### Effective hole mass, density and minimum direct gap computed for crystals that contain caesium

This table contains calculated values of the effective hole mass, density and minimum direct gap for 14 crystals that contain caesium. The calculations were made with r2SCAN in VASP. The mean atomic mass is not a calculated result but follows from the formula.

\begin{tabular}{lrrrr}
\hline
crystal & hole mass (mₑ) & mean atomic mass (u) & density (g/cm³) & minimum direct gap (eV) \\
\hline
CsLi3S2 (P-3m1) & 2.5 & 36 & 1.9 & 3.3 \\
Cs2BaV4O12 (P4/mmm) & 2.9 & 42 & 3.5 & 3.1 \\
CsRbAgSbCl6 (F-43m) & 0.4 & 66 & 3.6 & 2.7 \\
Cs2Mg2SbP (P4mm) & 0.6 & 78 & 3.9 & 1.4 \\
CsInS2 (R-3m) & 0.7 & 78 & 4.8 & 2.5 \\
CsRbTl2Cl6 (F-43m) & 0.6 & 84 & 4.0 & 1.8 \\
Cs3RbLi2In2Br12 (R3m) & 1.3 & 84 & 4.3 & 2.8 \\
Cs2RbAsBr6 (Fm-3m) & 1.1 & 91 & 3.7 & 3.2 \\
Cs2Pb2BrCl5 (I4/mmm) & 0.2 & 94 & 4.2 & 2.3 \\
CsPbBrCl2 (P4/mmm) & 0.2 & 98 & 4.3 & 2.1 \\
Cs2HI (P4/mbm) & 3.2 & 98 & 3.8 & 3.4 \\
CsGeIBr2 (Amm2) & 0.1 & 98 & 4.2 & 1.0 \\
Cs2HfI3Br3 (R3m) & 0.8 & 118 & 4.7 & 2.8 \\
Cs2PdPt2Se4 (Fmmm) & 1.0 & 120 & 6.7 & 1.0 \\
\hline
\end{tabular}

Crystals with a higher mean atomic mass tend to have a higher density as well. This does not hold for Cs2HI and CsInS2. The mean atomic mass of Cs2HI is higher, 98 u against 78 u, while its density is lower, 3.8 g/cm³ against 4.8 g/cm³. A volume per atom of 43.091 Å³ is found for Cs2HI, compared with 27.078 Å³ for CsInS2. This difference outweighs the higher mean atomic mass of Cs2HI, and so Cs2HI is the less dense of the two. Among the crystals listed, the density is highest for Cs2PdPt2Se4 at 6.7 g/cm³ and lowest for CsLi3S2 at 1.9 g/cm³. Despite almost equal values of mean atomic mass, 118 u for Cs2HfI3Br3 and 120 u for Cs2PdPt2Se4, the density is 4.7 g/cm³ for the one and 6.7 g/cm³ for the other. Calculations of this kind do not establish that every crystal listed can be synthesised, and some are known only as hypothetical structures.